The table lists the shear modulus and lattice parameter a of 9 crystals of the Cu3Au type, which we calculate with r2SCAN+rVV10 in the unnamed code.

<table>
<tr><th>crystal</th><th>shear modulus (GPa)</th><th>a (Å)</th></tr>
<tr><td>LuMg3</td><td>14.5</td><td>4.581</td></tr>
<tr><td>Mg3Cd</td><td>18.0</td><td>4.403</td></tr>
<tr><td>Mg3Al</td><td>27.7</td><td>4.351</td></tr>
<tr><td>AgAu3</td><td>27.5</td><td>4.089</td></tr>
<tr><td>Ag3Au</td><td>33.5</td><td>4.078</td></tr>
<tr><td>HfIr3</td><td>174.6</td><td>3.930</td></tr>
<tr><td>NbIr3</td><td>228.7</td><td>3.889</td></tr>
<tr><td>FeIr3</td><td>165.1</td><td>3.799</td></tr>
<tr><td>FeCo3</td><td>71.7</td><td>3.524</td></tr>
</table>

The shear modulus ranges from 14.5 GPa for LuMg3 to 228.7 GPa for NbIr3. A larger lattice parameter a tends to go with a lower shear modulus in this set.

HfIr3 and FeCo3 run against this tendency: HfIr3 has the larger lattice parameter a of the two (3.930 Å against 3.524 Å), yet its shear modulus, 174.6 GPa, is higher than that of FeCo3, 71.7 GPa. Averaged over the 3 crystals that contain iridium, the shear modulus comes to 189.5 GPa, against 32.1 GPa for the rest.